**Computed static permittivity, band gap, electronic permittivity and formation energy for crystals that contain selenium**

The static permittivity, band gap, electronic permittivity and formation energy of 11 crystals that contain selenium were calculated with r2SCAN in the unnamed plane-wave code, and the results are collected in the following table.

| crystal | static relative permittivity | band gap (eV) | electronic relative permittivity | formation energy (eV/atom) |
|---|---|---|---|---|
| LaYSe3 (Pnma) | 19.9 | 2.2 | 7.041 | -2.2735 |
| GaAg2BSeS3 (P1) | 9.9 | 1.9 | 7.018 | -0.4592 |
| Al2Ag2TeSe3 (C2) | 8.8 | 1.7 | 6.493 | -0.6566 |
| MgZn3Te2Se2 (C2) | 9.4 | 2.0 | 6.461 | -0.8208 |
| AlAgSe2 (I-42d) | 8.4 | 1.8 | 6.099 | -0.7422 |
| Zn2BeSe2S (P3m1) | 9.2 | 2.5 | 5.832 | -0.8678 |
| Al2CdSe4 (I-4) | 8.4 | 2.7 | 5.529 | -0.9766 |
| TeSeO6 (R-3) | 17.0 | 1.6 | 5.363 | -0.5539 |
| Na3Y3Se2S4 (P-1) | 12.6 | 2.6 | 4.945 | -2.1126 |
| CuAg2Se3C3N3 (Cm) | 6.4 | 2.0 | 3.811 | 0.2776 |
| CsK3Na4Se4 (P-43m) | 8.3 | 2.3 | 3.398 | -1.1796 |

The largest band gap in the table belongs to Al2CdSe4 (2.7 eV), the smallest band gap to TeSeO6 (1.6 eV). A higher formation energy is, for most entries, accompanied by a smaller band gap. The trend does not hold for Al2CdSe4 and LaYSe3. Although the formation energy of Al2CdSe4, -0.9766 eV/atom, is higher than that of LaYSe3, -2.2735 eV/atom, the band gap of Al2CdSe4 (2.7 eV) is larger than that of LaYSe3 (2.2 eV). Separating the 3 crystals that contain tellurium from the others gives mean band gaps of 1.8 eV and 2.2 eV, respectively.